Values for minimum direct gap, ionisation energy and electron affinity of 7 sheets that contain antimony come from r2SCAN+D4 calculations run in VASP 6.6.1. Relaxation was done separately, with PBE+D3(BJ).

```
crystal               form  minimum direct gap (eV)  ionisation energy (eV)  electron affinity (eV)
BiSbTe2Se         2 layers                      0.6                    5.00                     4.4
BiSbTeSe2     single layer                      1.4                    5.76                     4.6
BiSb3Te3Se3   single layer                      0.8                    5.18                     4.7
Sb2Te3            3 layers                      0.3                    4.57                     4.3
Bi2Sb4Te6Se3      2 layers                      0.6                    4.97                     4.3
Sb2Se3            3 layers                      1.1                    5.14                     4.2
Sb2S3             3 layers                      0.5                    5.57                     5.0
```

A higher ionisation energy usually goes with a larger electron affinity. Compare Sb2Se3 and Sb2Te3: the ionisation energy of Sb2Se3 is higher (5.14 eV against 4.57 eV), while its electron affinity is smaller (4.2 eV against 4.3 eV). Sb2S3 tops the table in electron affinity with 5.0 eV, while Sb2Se3 sits at the bottom with 4.2 eV.